For 10 films with (001) faces, the electron affinity, band gap and ionisation energy were calculated with PW91 in VASP 6.6.1. The results follow. Relaxation of the structures was done separately, with PBE, before the present calculations.

```
crystal       crystal structure    film  electron affinity (eV)  band gap (eV)  ionisation energy (eV)
GeO2(001)              P4_12_12  11.0 Å                    6.28          1.864                   8.145
SnS2(001)                 Fd-3m  13.2 Å                    5.22          0.829                   6.045
SiO2(001)              P4_12_12   8.9 Å                    4.68          3.535                   8.216
TiO2(001)                rutile   7.4 Å                    4.27          1.490                   5.759
Al2O3(001)                 C2/m  22.0 Å                    3.80          2.820                   6.620
ZrO2(001)              I4_1/amd  13.5 Å                    2.87          3.108                   5.979
HfO2(001)              I4_1/amd   7.9 Å                    2.32          3.640                   5.961
LuScO3(001)                C2/m  11.7 Å                    2.18          3.938                   6.122
MgHf2O5(001)               Cmcm  10.5 Å                    1.96          3.540                   5.496
Ba2HfO4(001)             I4/mmm  20.4 Å                    1.01          2.736                   3.746
```

A larger electron affinity generally goes with a higher ionisation energy. The trend does not hold for TiO2(001) against LuScO3(001). Although TiO2(001) has a larger electron affinity, 4.27 eV compared with 2.18 eV, its ionisation energy of 5.759 eV is lower than the 6.122 eV of LuScO3(001). No crystal in the table exceeds the ionisation energy of SiO2(001), which is 8.216 eV. None falls below that of Ba2HfO4(001), which is 3.746 eV. Crystals that contain hafnium, 3 in number, show a mean ionisation energy of 5.068 eV, while the others show 6.698 eV.